**Density of states near the Fermi level, distance to the site's neighbours and change in volume per atom of point defects in crystals that contain tin**

The density of states near the Fermi level, distance to the site's neighbours and change in volume per atom below are computed values. We got them with PBEsol in VASP, for 11 point defects in crystals that contain tin.

```
crystal     crystal structure                                             defect  DOS within 0.4 eV of the Fermi level (states/eV per atom)  mean distance to neighbours (Å)  change in volume (%)
Zr3Sn                   Pm-3n                                             25% Ge                                                      1.204                             3.02                  -2.0
NaSn5                 P-42_1m                                             10% Cd                                                      0.467                             2.91                  -2.8
Cd6SnSb                P4/mmm                                           8.33% Pb                                                      0.429                             3.23                   2.5
Cu3Sn                P6_3/mmc                                           16.7% Pt                                                      0.347                             2.73                   3.3
YAuSn                  P6_3mc                                           16.7% Cd                                                      0.309                             2.97                   0.8
Zn3Ag3Sn2                  Pm  16.7% Al, −0.5% biaxial strain in the (010) plane                                                      0.302                             2.85                   0.9
CdSnB4                   Pmmm                                           12.5% As                                                      0.271                             2.69                   0.2
Si5Ge2SnC2                R3m                                              25% B                                                      0.247                             2.08                   1.5
Si3Sn2C                  P3m1                         Bi-doped, cell of 24 atoms                                                      0.222                             2.87                   0.1
Si4GeSn3                P-43m                                           6.25% Ga                                                      0.166                             2.56                   0.3
Ge7SnC4                  P3m1                                            8.33% P                                                      0.158                             2.48                   3.6
```

Which crystal has the highest density of states near the Fermi level? That's Zr3Sn with 25% Ge, at 1.204 states/eV per atom. The lowest belongs to Ge7SnC4 with 8.33% P, at 0.158 states/eV per atom. Now compare the distance to the site's neighbours with the density of states near the Fermi level. A larger distance to the site's neighbours mostly comes with a higher density of states near the Fermi level. Here's an exception. The distance to the site's neighbours of Bi-doped Si3Sn2C, 2.87 Å, is larger than the 2.73 Å of Cu3Sn with 16.7% Pt. Even so, the density of states near the Fermi level of Bi-doped Si3Sn2C is lower: 0.222 states/eV per atom, where Cu3Sn with 16.7% Pt has 0.347 states/eV per atom. Split the table. The 3 crystals that contain germanium have a mean density of states near the Fermi level of 0.190 states/eV per atom. The others have 0.444 states/eV per atom.